For 7 crystals of two elements I computed isotopically pure lattice thermal conductivity at 300 K and minimum direct gap at the rev-vdW-DF2 level in Quantum ESPRESSO. The table gives the values. I derived the mean atomic mass from each formula. It is not a calculated result.

```json
[
  {"crystal": "ZnTe", "structure": "R-3m", "lattice thermal conductivity at 300 K, single isotopes (W/(m K))": 4, "mean atomic mass (u)": 96.49, "minimum direct gap (eV)": 0.76},
  {"crystal": "MgTe", "structure": "R-3m", "lattice thermal conductivity at 300 K, single isotopes (W/(m K))": 6, "mean atomic mass (u)": 75.95, "minimum direct gap (eV)": 2.04},
  {"crystal": "BeTe", "structure": "P-3m1", "lattice thermal conductivity at 300 K, single isotopes (W/(m K))": 20, "mean atomic mass (u)": 68.31, "minimum direct gap (eV)": 2.60},
  {"crystal": "BSe", "structure": "P-3m1", "lattice thermal conductivity at 300 K, single isotopes (W/(m K))": 140, "mean atomic mass (u)": 44.89, "minimum direct gap (eV)": 2.96},
  {"crystal": "BN", "structure": "R3m", "lattice thermal conductivity at 300 K, single isotopes (W/(m K))": 275, "mean atomic mass (u)": 12.41, "minimum direct gap (eV)": 4.71},
  {"crystal": "BN", "structure": "wurtzite", "lattice thermal conductivity at 300 K, single isotopes (W/(m K))": 1231, "mean atomic mass (u)": 12.41, "minimum direct gap (eV)": 8.32},
  {"crystal": "BN", "structure": "zinc blende", "lattice thermal conductivity at 300 K, single isotopes (W/(m K))": 1732, "mean atomic mass (u)": 12.41, "minimum direct gap (eV)": 8.90}
]
```

The largest value of isotopically pure lattice thermal conductivity at 300 K in this set, 1732 W/(m K), is that of BN (zinc blende). The smallest, 4 W/(m K), is that of ZnTe. The order by minimum direct gap and the order by isotopically pure lattice thermal conductivity at 300 K are identical, without exception. Among the entries, 3 crystals contain nitrogen. Their mean isotopically pure lattice thermal conductivity at 300 K comes to 1079 W/(m K), while the remaining crystals give 42 W/(m K).